## Results for crystals that contain tin: volume per atom, minimum direct gap and formation energy

For 7 crystals that contain tin, we calculated the volume per atom, minimum direct gap and formation energy with AM05, using VASP. The results are collected in the table. The mean atomic mass follows from the formula of each crystal, so it is not a calculated result.

```
crystal      structure  mean atomic mass (u)  volume per atom (Å³)  minimum direct gap (eV)  formation energy (eV/atom)
Ge3SnTe4          C2/m                105.88                  27.2                     0.22                       -0.13
MoSn2           P6_222                111.12                  19.0                     0.35                        0.09
Si5Ge6Sn            C2                 57.91                  22.6                     0.53                        0.04
ZrSn3S8           R-3m                 58.65                  23.5                     0.73                       -0.60
HfSnC2           P-4m2                 80.31                  15.9                     0.89                        0.35
CaSnN2            R-3m                 46.70                  19.0                     0.97                        0.12
ScAuSn    half-Heusler                120.21                  22.0                     1.40                       -0.80
```

Crystals with a higher formation energy tend to have a smaller volume per atom. Not every pair fits. Take Ge3SnTe4 (formation energy -0.13 eV/atom, volume per atom 27.2 Å³) and ScAuSn (formation energy -0.80 eV/atom, volume per atom 22.0 Å³): Ge3SnTe4 has the higher formation energy, yet its volume per atom is larger. With 27.2 Å³, the volume per atom of Ge3SnTe4 is the largest in this table. The volume per atom of HfSnC2, 15.9 Å³, is the smallest.